# How crystals that contain germanium compare in formation energy, elastic constant C12, Debye temperature and longitudinal speed of sound

Calculations with PET-OMAD-S in UPET 0.3.1 supply the formation energy, elastic constant C12, Debye temperature and longitudinal speed of sound of 13 crystals that contain germanium, which the following table sets side by side.

| crystal | structure | formation energy (eV/atom) | C12 (GPa) | elastic Debye temperature (K) | longitudinal speed of sound (km/s) |
|---|---|---|---|---|---|
| GeSn5N8 | F-43m | 0.0578 | 130.11 | 544.1 | 6.7 |
| V2Ru3Ge2 | R3m | -0.3470 | 160.28 | 429.8 | 6.1 |
| RuGe | CsCl type | -0.3150 | 136.78 | 394.8 | 5.6 |
| Ti3V3GaGe | R3 | -0.3189 | 101.36 | 384.4 | 5.6 |
| Sc3GaGe | Pm-3m | -0.2122 | 6.37 | 369.1 | 5.6 |
| Ti3TaGe2 | I4mm | -0.5900 | 143.73 | 343.6 | 5.1 |
| PdWGe | P-62m | 0.0357 | 169.66 | 328.1 | 5.0 |
| HfGeSnC | P3m1 | 0.3976 | 65.32 | 278.7 | 4.3 |
| Ge11Pb | P3m1 | 0.0800 | 36.54 | 266.8 | 4.1 |
| Mg2TiGeSe6 | R3 | -0.8016 | 53.89 | 249.2 | 4.3 |
| VGe2Sb | R3m | 0.1504 | 53.21 | 239.1 | 4.0 |
| GeSn | P3m1 | 0.0689 | 33.99 | 220.7 | 3.8 |
| Ge2Pb | P-3m1 | 0.2041 | 32.77 | 187.1 | 3.3 |

Crystals with a higher longitudinal speed of sound mostly have a higher Debye temperature as well. Compare Mg2TiGeSe6 with Ge11Pb. The longitudinal speed of sound is higher for Mg2TiGeSe6, 4.3 km/s against 4.1 km/s, and still the Debye temperature of Mg2TiGeSe6 is lower: 249.2 K against 266.8 K. Between Ge2Pb, at 3.3 km/s, and GeSn5N8, at 6.7 km/s, lie the longitudinal speeds of sound of all the other crystals.